# Table of minimum direct gap, density and volume per atom for crystals of space group R-3m

This table collects calculated minimum direct gap, density and volume per atom for 14 crystals of space group R-3m. The method throughout is PBEsol+D3(BJ), and the program is SIESTA. Unlike the other columns, the mean atomic mass was not calculated but simply taken from the formula.

```
crystal    mean atomic mass (u)  minimum direct gap (eV)  density (g/cm³)  volume per atom (Å³)
Bi2Te3                      160                      0.2            8.169                32.554
KBiS2                        78                      1.7            5.008                25.878
KLaTe2                      108                      1.9            5.055                35.575
Sr2IN                        79                      1.9            5.220                25.144
LaAgF4                       54                      2.4            5.721                15.614
BaCdC2O6                     37                      2.7            4.614                13.306
BaZnC2O6                     32                      3.2            4.505                11.896
MgI2                         93                      3.5            4.847                31.762
BaMgC2O6                     28                      4.1            3.945                11.856
LaOF                         58                      4.3            6.257                15.384
BaCaC2O6                     30                      4.3            3.631                13.602
LuOF                         70                      5.1            9.567                12.147
SrCa2P2O8                    28                      5.4            4.030                11.337
RbLaF4                       50                      6.5            4.559                18.234
```

The mean atomic mass and the volume per atom tend to go together here. Where the mean atomic mass is higher, the volume per atom is mostly larger as well. LuOF and RbLaF4 show an exception. The mean atomic mass is higher for LuOF (70 u, against 50 u for RbLaF4), yet the volume per atom of LuOF is smaller: 12.147 Å³ against 18.234 Å³.

Whether all of these crystals can be prepared is not something these calculations can answer. Some are known only from calculations.